**Mean nearest-neighbour distance and density across crystals of space group P6/mmm**

Below are calculated mean nearest-neighbour distance and density for 21 crystals of space group P6/mmm. Method: PBE, program: GPAW.

| crystal | mean nearest-neighbour distance (Å) | density (g/cm³) |
|---|---|---|
| CaZn5 | 2.71 | 5.7 |
| Li3P | 2.46 | 1.1 |
| NaAlPt3 | 2.63 | 12.0 |
| LaYRh6Sn4 | 2.77 | 9.0 |
| NaZn3Al | 2.69 | 4.5 |
| LiZn2 | 2.60 | 5.0 |
| VP2 | 2.48 | 4.7 |
| KAs4BrO6 | 2.10 | 3.7 |
| NbB2 | 2.01 | 6.9 |
| FeGe | 2.48 | 7.4 |
| YMn6Ge6 | 2.55 | 7.5 |
| YCo6Ge6 | 2.47 | 8.2 |
| LuCo3B2 | 2.21 | 9.7 |
| WB2 | 1.97 | 12.8 |
| LaPd2Ge3 | 2.78 | 8.1 |
| TiFe6Ge6 | 2.52 | 7.7 |
| LiCu5 | 2.52 | 6.3 |
| LaSi2 | 2.68 | 5.0 |
| HfBe5 | 2.24 | 6.0 |
| CaAl9Pt2 | 2.64 | 4.9 |
| LaPd2Si3 | 2.69 | 6.9 |

The mean nearest-neighbour distance runs from 1.97 Å for WB2 up to 2.78 Å for LaPd2Ge3. There is no clear trend linking density to mean nearest-neighbour distance among these crystals. Look at NaAlPt3 and LiZn2: mean nearest-neighbour distance of 2.63 Å and 2.60 Å, nearly equal, density of 12.0 g/cm³ and 5.0 g/cm³, clearly not.